## Results for films with (11-20) faces: calculated band gap and electron affinity

Calculations with LAK in VASP provided the band gap and electron affinity of 7 films with (11-20) faces, which are presented in the following table. Structural relaxation was carried out beforehand with a different method, LDA.

| crystal | crystal structure | film | band gap (eV) | electron affinity (eV) |
|---|---|---|---|---|
| CaZrO3(11-20) | P3m1 | 7.1 Å | 3.87 | 0.91 |
| NaCNO(11-20) | R3m | 6.9 Å | 5.05 | 1.44 |
| Zn2TeSe(11-20) | P3m1 | 8.2 Å | 2.68 | 3.00 |
| Li3Sb(11-20) | P6_3/mmc | 11.4 Å | 1.14 | 3.18 |
| Zn3Cd2Se2S3(11-20) | R3m | 5.9 Å | 2.72 | 3.51 |
| CdPbTeSe(11-20) | R3m | 8.5 Å | 1.30 | 3.56 |
| AlBAs2(11-20) | R3m | 16.4 Å | 0.53 | 4.29 |

Of all entries, AlBAs2(11-20) has the largest electron affinity and CaZrO3(11-20) the smallest electron affinity, at 4.29 eV and 0.91 eV respectively. For most pairs of crystals in the table, the one with the larger electron affinity has the smaller band gap. One departure from the trend concerns NaCNO(11-20) and CaZrO3(11-20). With 1.44 eV against 0.91 eV, NaCNO(11-20) has the larger electron affinity, but its band gap (5.05 eV) is larger than that of CaZrO3(11-20) (3.87 eV).